This brief covers 7 crystals of space group I-4. Their volume per atom and band gap were calculated with PBEsol, run in the unnamed plane-wave code.

\begin{tabular}{lrr}
\hline
crystal & volume per atom (Å³) & band gap (eV) \\
\hline
Sm2NbVO8 & 12.50 & 0.000 \\
CaMgAlAgS4 & 23.27 & 2.147 \\
ZrSiGe2N4 & 13.99 & 0.000 \\
Mg2GeSnAs4 & 26.05 & 0.594 \\
VGaCu2Se4 & 21.32 & 0.289 \\
MgCd2HgTe4 & 34.03 & 0.672 \\
GaCu2BiSe4 & 24.20 & 0.674 \\
\hline
\end{tabular}

The volume per atom of MgCd2HgTe4 is the largest in the table, at 34.03 Å³, and that of Sm2NbVO8 the smallest, at 12.50 Å³. As a tendency, a larger band gap goes with a larger volume per atom.

CaMgAlAgS4 and Mg2GeSnAs4 run against this: CaMgAlAgS4 has the larger band gap (2.147 eV against 0.594 eV), yet its volume per atom is smaller, 23.27 Å³ against 26.05 Å³. The band gap is almost equal for MgCd2HgTe4 and GaCu2BiSe4, at 0.672 eV and 0.674 eV, yet their volume per atom differs clearly, 34.03 Å³ against 24.20 Å³. As a rule, band gaps from PBEsol come out smaller than measured. Not all of these crystals need be makeable, as calculations of this kind do not show that, and some exist only on paper.